For 13 crystals of three elements, the minimum optical phonon frequency, volume per atom and maximum zone-centre phonon frequency without LO shift were calculated in LAMMPS with Stillinger-Weber, and the table collects the results. The mean atomic mass was derived from the formula rather than computed.

```
crystal   structure  min. optical phonon at Γ (cm⁻¹)  volume per atom (Å³)  max. phonon at Γ, no LO shift (cm⁻¹)  mean atomic mass (u)
Cd4HgS5          Cm                               74                24.894                                378.17                    81
Cd4HgS5         I-4                              101                24.893                                377.04                    81
ZnCd2Se3      I-4m2                               79                25.935                                308.84                    88
Zn3HgSe4         Cm                               61                23.998                                327.21                    89
Zn2CdTe3      I-4m2                               61                30.151                                269.81                   104
Cd7HgS8          Cm                               82                24.872                                379.49                    78
Zn3HgS4       P-4m2                               54                21.036                                458.94                    66
CdHg2Te3         Cm                               42                33.793                                193.18                   149
Cd4HgS5      P6_3mc                               24                24.894                                380.27                    81
Hg3Te2Se      I-4m2                               45                31.777                                202.67                   156
ZnCdSe2      P6_3mc                               44                25.079                                317.87                    84
Cd4HgSe5     P6_3mc                               19                27.773                                257.70                   105
Cd4HgSe5         Cm                               60                27.771                                255.31                   105
```

As a tendency, crystals with a higher mean atomic mass showed a lower maximum zone-centre phonon frequency without LO shift. One exception was Zn3HgSe4: its mean atomic mass was higher than that of ZnCd2Se3 (89 u against 88 u), yet its maximum zone-centre phonon frequency without LO shift was higher (327.21 cm⁻¹ against 308.84 cm⁻¹). For the crystals that contain sulfur, 5 in all, the mean maximum zone-centre phonon frequency without LO shift came to 394.78 cm⁻¹. The others averaged 266.57 cm⁻¹. The maximum zone-centre phonon frequency without LO shift ranged from 193.18 cm⁻¹ for CdHg2Te3 to 458.94 cm⁻¹ for Zn3HgS4.